# Computed density of states near the Fermi level and maximum shift of a host atom across point defects in crystals that contain cadmium

All values below come from r2SCAN calculations in VASP 6.6.1 and give the density of states near the Fermi level and maximum shift of a host atom of 10 point defects in crystals that contain cadmium.

| crystal | crystal structure | defect | DOS within 0.4 eV of the Fermi level (states/eV per atom) | max. shift of a host atom (Å) |
|---|---|---|---|---|
| CdPt3 | Cu3Au type | Pt vacancy, cell of 31 atoms | 0.8 | 0.158 |
| CdPd5As | P4/mmm | Pd-on-As antisite, cell of 28 atoms | 0.6 | 0.090 |
| CaCd3 | Cu3Au type | Ca interstitial, cell of 33 atoms | 0.5 | 0.831 |
| Cd3Os4Si3 | C2/m | Cd-on-Os antisite (next to 5 Cd, 4 Os and 4 Si), cell of 30 atoms | 0.5 | 0.196 |
| CaCd3O4 | P4/mmm | Cd vacancy (site 2 of 2), cell of 31 atoms | 0.4 | 0.176 |
| Li2CdPd | Heusler | Pd vacancy, cell of 31 atoms | 0.3 | 0.135 |
| Cd | hcp | C interstitial, cell of 37 atoms | 0.3 | 0.219 |
| Li2CdGe | Heusler | Ge vacancy, cell of 31 atoms | 0.3 | 0.082 |
| CdSnPbTe3 | P3m1 | Pb interstitial, cell of 25 atoms | 0.2 | 2.935 |
| Na2CdPb | F-43m | Cd-on-Pb antisite, cell of 32 atoms | 0.2 | 0.104 |

The maximum shift of a host atom ranges from 0.082 Å for the Ge vacancy in Li2CdGe to 2.935 Å for the Pb interstitial in CdSnPbTe3. No clear trend links maximum shift of a host atom to density of states near the Fermi level in this table.